### Formation energy and minimum direct gap of crystals of space group P3m1

Calculated values of formation energy and minimum direct gap for 11 crystals of space group P3m1 follow. All runs used PBEsol in ABINIT 10.8.3.

```
crystal     formation energy (eV/atom)  minimum direct gap (eV)
CsRbSnF6                         -2.79                      5.5
GaBN2                            -0.59                      3.3
ScAl4BN6                         -1.29                      2.3
GaB2N3                           -0.74                      2.2
CaZnO2                           -2.10                      1.7
ScCuNF                           -1.45                      1.4
Zn3Cd3SeS5                       -0.68                      1.1
HgPb2Te2Se                       -0.16                      0.6
SiSn                              0.17                      0.3
In4AsP3                          -0.19                      0.3
SiGe5                             0.01                      0.2
```

The minimum direct gap ranges from 0.2 eV for SiGe5 to 5.5 eV for CsRbSnF6. As a rule, a higher formation energy goes with a smaller minimum direct gap in this table. One exception: GaBN2 has a higher formation energy than ScCuNF (-0.59 eV/atom against -1.45 eV/atom), while its minimum direct gap is larger (3.3 eV against 1.4 eV). Likewise, ScAl4BN6 has a higher formation energy than CaZnO2 (-1.29 eV/atom against -2.10 eV/atom), while its minimum direct gap is larger: 2.3 eV against 1.7 eV.